# Table of static permittivity, formation energy and effective hole mass for crystals of space group C2

For 14 crystals of space group C2, static permittivity, formation energy and effective hole mass were computed using r2SCAN in the unnamed plane-wave code, and the results are collected below.

```
crystal      static relative permittivity  formation energy (eV/atom)  hole mass (mₑ)
TiSi2GeO8                             4.9                      -2.721             2.6
Li2Ga2SeS3                            7.5                      -1.172             0.6
Li2In2SeS3                            7.8                      -1.125             0.6
Mg3ZnTe2Se2                           7.8                      -1.102             0.5
Li2Ga2Se3S                            7.9                      -1.095             0.5
GeSn3S8                               8.4                      -0.433             0.7
Cu2B2SeS3                             9.3                      -0.388             0.5
MgZn3Te2Se2                           9.4                      -0.821             0.4
Sn2Se3S                               9.6                      -0.398             0.6
MgGa2Te2Se2                           9.6                      -0.756             0.4
Al2Au2SeS3                           10.2                      -0.714             0.7
Mg2Ge2AsP3                           11.0                      -0.390             0.3
Al2Ga3InP6                           11.0                      -0.562             0.3
Al2Ga4P5N                            11.6                      -0.578             0.3
```

Sorting by static permittivity puts the crystals roughly, but not strictly, in order of rising formation energy. Compare Al2Ga4P5N with Cu2B2SeS3. The static permittivity of Al2Ga4P5N is 11.6, that of Cu2B2SeS3 9.3, and yet the formation energy of Al2Ga4P5N (-0.578 eV/atom) is lower than that of Cu2B2SeS3 (-0.388 eV/atom). Compare MgGa2Te2Se2 with GeSn3S8 as well. The static permittivity of MgGa2Te2Se2 is higher (9.6 vs 8.4), while the formation energy of MgGa2Te2Se2 is lower (-0.756 eV/atom vs -0.433 eV/atom).